### Calculated values of band gap and formation energy across crystals that contain oxygen

This table summarises the band gap and formation energy of 10 crystals that contain oxygen. Each value comes from a PBE calculation run in VASP 6.6.1.

```
crystal            band gap (eV)  formation energy (eV/atom)
NaRu2BiO6 (Cmm2)           0.000                      −1.065
MoTeO6 (Pmm2)              0.000                      −1.299
Li8TaO6 (R-3)              0.000                      −2.032
Sc2O3 (P-3m1)              3.398                      −3.428
Rb2LiOs2O6 (R-3)           0.000                      −1.210
TaIr2RuO8 (Cmm2)           0.000                      −1.371
Si3GeO8 (Fmm2)             4.375                      −2.473
ScAlAg2O4 (P-6m2)          1.552                      −2.076
Y2TaNbO8 (P-1)             2.394                      −3.174
NbO2 (rutile)              0.000                      −2.554
```

In terms of formation energy, the extremes are NaRu2BiO6 (−1.065 eV/atom) and Sc2O3 (−3.428 eV/atom). On the whole, the band gap tends to fall as the formation energy rises. Si3GeO8 and Y2TaNbO8 go against this tendency. Si3GeO8 has the higher formation energy (−2.473 eV/atom against −3.174 eV/atom), yet its band gap is larger (4.375 eV against 2.394 eV). A second departure from the trend is found for ScAlAg2O4 and NbO2. Although the formation energy of ScAlAg2O4 is higher (−2.076 eV/atom compared with −2.554 eV/atom), its band gap is larger, at 1.552 eV against 0.000 eV for NbO2.